### Calculated band gaps of crystals that contain oxygen

Listed below are 10 crystals that contain oxygen with their band gaps. These are calculated values, obtained with r2SCAN in Quantum ESPRESSO 7.5. For the structures themselves, I relied on an earlier relaxation with PBEsol. The column for mean atomic mass requires no calculation, since it follows from the formula.

```
crystal	structure	band gap (eV)	mean atomic mass (u)
Sc2O3	P-3m1	4.09	28
Zr3TiO8	I-42m	3.97	37
ZrHfTi2O8	P2	3.33	41
Hf2NbAlO8	Cmm2	2.98	50
MgTi2NiO6	R3	2.44	27
Ag2O	Pn-3m	0.22	77
TcO2	P2_1/c	0.00	43
HfTiTa2O8	Cmm2	0.00	60
Hf2NbVO8	Cmm2	0.00	52
LaNiPO	P4/nmm	0.00	61
```

The mean atomic mass and the band gap tend to move in opposite directions: crystals with a higher mean atomic mass mostly show a smaller band gap. An exception can be seen in Ag2O, whose mean atomic mass (77 u) is higher than that of TcO2 (43 u), while its band gap (0.22 eV) is larger than that of TcO2 (0.00 eV).